Computed surface energy, work function and density of states near the Fermi level of films that contain nitrogen

The table lists 11 films that contain nitrogen together with their surface energy, work function and density of states near the Fermi level. All values were calculated with PBE in VASP.

```
crystal,crystal structure,film,surface energy (J/m²),work function (eV),DOS within 0.2 eV of the Fermi level (states/eV per atom)
TiVWN3(010),Amm2,5.7 Å,2.731,4.1,0.6
Nb3CN2(11-20),P-6m2,7.5 Å,2.726,4.0,0.6
NbVCN(11-20),P3m1,8.7 Å,2.508,3.9,0.7
Zr2Ti2NbN5(100),C2/m,4.5 Å,2.384,4.0,0.6
HfW5N6(10-10),P-31m,13.0 Å,2.331,4.2,0.5
VW2N3(010),Amm2,7.1 Å,2.119,4.5,0.5
ScHf4N5(001),I4/m,4.5 Å,1.518,2.7,0.5
Hf3TiNb2N6(100),C2/m,20.0 Å,1.294,2.6,0.4
Ti2NbN3(100),C2/m,6.5 Å,1.199,2.7,0.5
In2CN(11-20),R-3m,8.4 Å,1.142,4.5,0.5
Ti2CrN3(010),Immm,8.4 Å,1.062,3.4,0.4
```

The density of states near the Fermi level and the surface energy tend to move together. A crystal with a higher density of states near the Fermi level usually has a higher surface energy as well. NbVCN(11-20) and TiVWN3(010) go against this tendency. NbVCN(11-20) has the higher density of states near the Fermi level of the two (0.7 states/eV per atom and 0.6 states/eV per atom), but its surface energy of 2.508 J/m² is lower than that of TiVWN3(010), which is 2.731 J/m².